# Worked example: formation energy, density of states near the Fermi level and volume per atom of crystals of space group P-6m2

In this exercise we work with 11 crystals of space group P-6m2, whose formation energy, density of states near the Fermi level and volume per atom were computed at the LDA level in GPAW. Unlike the other columns, the mean atomic mass comes from the chemical formula, not from the calculations.

| crystal | mean atomic mass (u) | formation energy (eV/atom) | DOS within 0.2 eV of the Fermi level (states/eV per atom) | volume per atom (Å³) |
|---|---|---|---|---|
| WAsI | 129 | 0.2379 | 0.74 | 20.41 |
| Ta4AlGeC2 | 106 | -0.5732 | 0.35 | 13.75 |
| TaW2N3 | 98 | -0.8580 | 0.41 | 10.02 |
| TiW2N3 | 76 | -1.1316 | 0.35 | 9.64 |
| TaMoP2Cl2 | 68 | -0.5968 | 0.64 | 16.77 |
| TaNb2C3 | 67 | -0.2390 | 0.79 | 11.08 |
| Al2B2Sb3P | 59 | 0.6039 | 0.40 | 19.83 |
| VCo2MoP4 | 49 | -0.7916 | 0.44 | 12.36 |
| TiNb2N3 | 46 | -1.6709 | 0.38 | 10.03 |
| MnZnO2 | 38 | -1.3162 | 0.28 | 11.42 |
| Al3Ni | 35 | -0.2163 | 0.42 | 13.88 |

Next, set formation energy against volume per atom. On the whole, the crystals with a higher formation energy are those with a larger volume per atom. Compare TaW2N3 with MnZnO2. With -0.8580 eV/atom against -1.3162 eV/atom, TaW2N3 has the higher formation energy, and still its volume per atom is smaller: 10.02 Å³ against 11.42 Å³. The 3 crystals that contain nitrogen have a mean volume per atom of 9.90 Å³. The others average 14.94 Å³.

Since LDA usually gives volumes slightly below the measured ones, its densities are slightly too high.